### Work function and density of states near the Fermi level of films that contain tantalum

The values in this table are work function and density of states near the Fermi level for 10 films that contain tantalum, calculated in VASP at the rev-vdW-DF2 level. The atomic positions and cell shapes were taken from a prior PBEsol relaxation.

```
crystal        crystal structure                     film  work function (eV)  DOS within 0.2 eV of the Fermi level (states/eV per atom)
TaWMo(001)                     –  14 Å, Mo at the surface                4.70                                                       0.63
TaW2(001)                   Fmmm                   20.3 Å                5.01                                                       0.55
TaNbRu2(100)                P2/m                   13.5 Å                4.65                                                       0.60
TiTaC2(11-20)               R-3m                    9.3 Å                4.29                                                       0.38
HfTa2C3(001)              I4/mmm                   13.5 Å                3.88                                                       0.33
TaW3(010)                   Cmmm                    4.5 Å                4.88                                                       1.17
TaC(110)             zinc blende                   10.2 Å                4.33                                                       0.42
TaReW(001)                     –  14 Å, Re at the surface                4.90                                                       0.64
TaMoN2(10-10)              P-3m1                    9.9 Å                4.51                                                       0.41
HfTaC2(10-10)               R-3m                    5.5 Å                4.44                                                       0.57
```

TaW2(001) has the largest work function, at 5.01 eV, while HfTa2C3(001) has the smallest, at 3.88 eV. If you compare densities of states near the Fermi level and work functions, the crystals with the higher densities of states near the Fermi level mostly also have the larger work functions. TaWMo(001) and TaW2(001) are a case where the trend breaks. Although TaWMo(001) has the higher density of states near the Fermi level, at 0.63 states/eV per atom versus 0.55 states/eV per atom, its work function is smaller, at 4.70 eV versus 5.01 eV.